**Films with (111) faces compared by maximum atomic spin moment and density of states near the Fermi level**

The table below gathers 8 films with (111) faces and gives their maximum atomic spin moment and density of states near the Fermi level, all calculated with LDA in FLEUR MaX-R8.1. Before these calculations, the crystal structures had been relaxed with a different method, PBEsol.

| crystal | crystal structure | film | max. spin moment of an atom (μB) | DOS within 0.2 eV of the Fermi level (states/eV per atom) |
|---|---|---|---|---|
| MnNi3(111) | Cu3Au type | 8.1 Å | 3.24 | 1.530 |
| FeNi3(111) | Cu3Au type | 8.1 Å | 2.80 | 0.897 |
| Fe3Pt(111) | – | 11 Å, Fe at the surface | 2.65 | 1.448 |
| Fe3Ni(111) | Cu3Au type | 8.0 Å | 2.45 | 1.560 |
| Co(111) | fcc | 6.0 Å | 1.68 | 1.365 |
| Ni(111) | fcc | 12.0 Å | 0.67 | 1.817 |
| Ni2Au(111) | – | 7 Å, Ni at the surface | 0.65 | 2.228 |
| Fe(111) | fcc | 11.8 Å | 0.00 | 1.951 |

Broadly speaking, a higher density of states near the Fermi level goes hand in hand with a smaller maximum atomic spin moment in this table. Not every crystal follows suit. Although MnNi3(111) exceeds Co(111) in density of states near the Fermi level, with 1.530 states/eV per atom against 1.365 states/eV per atom, its maximum atomic spin moment of 3.24 μB is larger than that of Co(111), which is 1.68 μB.